Effective hole mass and band gap of crystals that contain tantalum

Calculated values of effective hole mass and band gap for 8 crystals that contain tantalum follow. Method: PBE. Program: VASP 6.6.1. Structures had been relaxed with LDA before these calculations. The mean atomic mass is not calculated but follows from the formula.

```
crystal              hole mass (mₑ)  mean atomic mass (u)  band gap (eV)
Ba2ScTaO6 (P4/mmm)              1.6                    60            1.1
LaYTa2O8 (C2)                   2.0                    60            4.1
Ta3SbO10 (Pmm2)                 2.0                    59            1.6
Na2Li2TaNb3O12 (R3)             2.4                    36            3.2
Sr2TaBiO6 (I4/m)                0.4                    66            2.6
TaNbO5 (Pmc2_1)                 5.1                    51            2.8
Na2Li2Ta3NbO12 (R3)             2.4                    44            3.4
LaYTaNbO8 (C2)                  1.8                    52            3.9
```

A larger effective hole mass tends to go with a lower mean atomic mass. LaYTa2O8 is an exception: its effective hole mass is larger than that of LaYTaNbO8 (2.0 mₑ against 1.8 mₑ), yet its mean atomic mass is higher (60 u against 52 u). TaNbO5 has the largest effective hole mass in the table (5.1 mₑ), Sr2TaBiO6 the smallest effective hole mass (0.4 mₑ). The effective hole mass averages 2.9 mₑ among the 4 crystals that contain niobium and 1.5 mₑ among the others. Calculations with PBE usually give smaller band gaps than measurements do.